### Results for crystals of space group F-43m: shear modulus and elastic constant C44

Below are shear modulus and elastic constant C44 for 10 crystals of space group F-43m. These are calculated values, obtained with PET-OMAD-S in UPET.

```
crystal    shear modulus (GPa)  C44 (GPa)
Li2InPt                  20.99         43
TaAlAgRu                 22.19         58
TaV4Mo                   60.61         55
Li2GaPd                  27.62         50
Li2AgPb                  15.52         36
Li2AuGe                  30.76         64
Li2TlCd                  16.32         37
MgIn4CdS8                22.16         33
LiMgRhSn                 42.46         71
NbAlAgRu                 16.35         42
```

Of all crystals listed, LiMgRhSn has the highest elastic constant C44 (71 GPa) and MgIn4CdS8 the lowest (33 GPa). A higher shear modulus tends to go with a higher elastic constant C44. This is a tendency, not a strict rule. Compare TaV4Mo with Li2AuGe. The shear modulus is 60.61 GPa for TaV4Mo and 30.76 GPa for Li2AuGe. The elastic constant C44 is 55 GPa for TaV4Mo and 64 GPa for Li2AuGe, so TaV4Mo has the lower elastic constant C44 despite its higher shear modulus.